The formation energy, mean nearest-neighbour distance and minimum direct gap given here for 9 crystals that contain nitrogen were calculated, with r2SCAN as the method and VASP 6.6.1 as the code.

```
crystal            formation energy (eV/atom)  mean nearest-neighbour distance (Å)  minimum direct gap (eV)
GaAlN2 (Pm)                             -1.18                               1.9022                      3.4
HfZnN2 (P3m1)                           -1.25                               2.0286                      3.0
Al3Ga2InN6 (P31m)                       -1.05                               1.9214                      2.6
ScAl3N4 (Pm-3m)                         -1.51                               2.0950                      2.6
HfSi5N8 (R-3m)                          -1.08                               1.8402                      2.5
Y2In3BN6 (Cm)                           -0.59                               2.0045                      1.1
YScGa2N4 (P4mm)                         -1.07                               2.0295                      0.9
Ga3In2B3N8 (Pm)                         -0.31                               1.7238                      0.7
YSc6GaN8 (C2)                           -1.87                               2.2199                      0.7
```

In most cases, the crystal with the higher formation energy has the smaller mean nearest-neighbour distance. Compare Y2In3BN6 and HfSi5N8: Y2In3BN6 has a higher formation energy, -0.59 eV/atom against -1.08 eV/atom, and still its mean nearest-neighbour distance of 2.0045 Å is larger than the 1.8402 Å of HfSi5N8. Of all entries, YSc6GaN8 has the largest mean nearest-neighbour distance (2.2199 Å), while Ga3In2B3N8 has the smallest (1.7238 Å).